**Computed density of states near the Fermi level and volume per atom of crystals of two elements**

For 10 crystals of two elements, the density of states near the Fermi level and volume per atom were calculated with MS-B86bl using VASP 6.6.1, and the results are collected in the table.

```
crystal	structure	DOS within 0.2 eV of the Fermi level (states/eV per atom)	volume per atom (Å³)
IrO2	rutile	0.5	10.79
Fe3Pt	Cu3Au type	1.0	12.88
Al2Ni	P-62m	0.4	13.37
PtRu3	Cu3Au type	0.9	13.78
TiSi2	Fddd	0.4	14.09
Ta3Cu4	I4/mmm	0.7	14.26
Nb3Cu4	I4/mmm	0.7	14.53
Al3Pt	Cu3Au type	0.4	15.03
YGe	Cmcm	0.5	22.73
InAs	rock salt	0.6	23.11
```

The volume per atom did not follow the density of states near the Fermi level in any clear way across these crystals.